The following table gives calculated values for 13 fluorine vacancies: the maximum shift of a host atom and outward shift of the neighbours, obtained with SevenNet-l3i5+D3(BJ) in SevenNet 0.13.0.

```
crystal    crystal structure                                                                 defect  max. shift of a host atom (Å)  mean outward shift of neighbours (Å)
AgHF2                   R-3m                                            F vacancy, cell of 51 atoms                           0.45                                -0.041
LiPF6                    R-3    F vacancy, +3% biaxial strain in the (0001) plane, cell of 31 atoms                           0.40                                 0.092
Cs2HfF6                P-3m1                                            F vacancy, cell of 26 atoms                           0.40                                 0.215
BaPbF6                  R-3m  F vacancy, +1.6% biaxial strain in the (0001) plane, cell of 23 atoms                           0.37                                -0.035
Mg3ZnF8                 Immm                              F vacancy (site 1 of 3), cell of 35 atoms                           0.25                                 0.189
Cs2LiGaF6              P-3m1                                            F vacancy, cell of 29 atoms                           0.23                                 0.139
RbAsF6                   R-3                                            F vacancy, cell of 23 atoms                           0.19                                 0.012
Rb2CaZnF6             P4/mmm                             F vacancy (next to 1 Zn), cell of 29 atoms                           0.18                                -0.009
AlF3                    R-3c                                            F vacancy, cell of 31 atoms                           0.11                                 0.076
BaSrF4                  R-3m                              F vacancy (4-fold site), cell of 23 atoms                           0.10                                 0.033
BaClF                 P4/nmm                                            F vacancy, cell of 23 atoms                           0.10                                 0.103
BaF2                fluorite                                            F vacancy, cell of 23 atoms                           0.08                                 0.062
SrF2                fluorite                                            F vacancy, cell of 23 atoms                           0.06                                 0.060
```

No clear connection between the outward shift of the neighbours and the maximum shift of a host atom can be read from this table. With 0.45 Å, the maximum shift of a host atom of the F vacancy in AgHF2 is the largest in the table. The maximum shift of a host atom of the F vacancy in SrF2, 0.06 Å, is the smallest.